The table lists the Poisson's ratio, lattice parameter c and volume per atom of 7 crystals of space group Pca2_1, calculated with PET-OMat-S in UPET 0.3.1.

| crystal | Poisson's ratio | c (Å) | volume per atom (Å³) |
|---|---|---|---|
| Al2SbAs | 0.2618 | 6.9139 | 26.64 |
| MgZnSe2 | 0.3200 | 6.7477 | 25.27 |
| HfSe2 | 0.3046 | 6.5000 | 23.18 |
| HfS2 | 0.3069 | 6.1603 | 19.87 |
| MnPBr | 0.2825 | 5.7779 | 16.66 |
| ZrO2 | 0.2831 | 5.1345 | 11.60 |
| HfO2 | 0.2742 | 5.0846 | 11.25 |

Highest value of Poisson's ratio: MgZnSe2, 0.3200. Lowest value: Al2SbAs, 0.2618. For these crystals, the lattice parameter c gives no clear indication of the Poisson's ratio. Along HfO2 0.2742, HfS2 0.3069, HfSe2 0.3046, one element is replaced by the next in its group, and the Poisson's ratio rises at some steps and falls at others.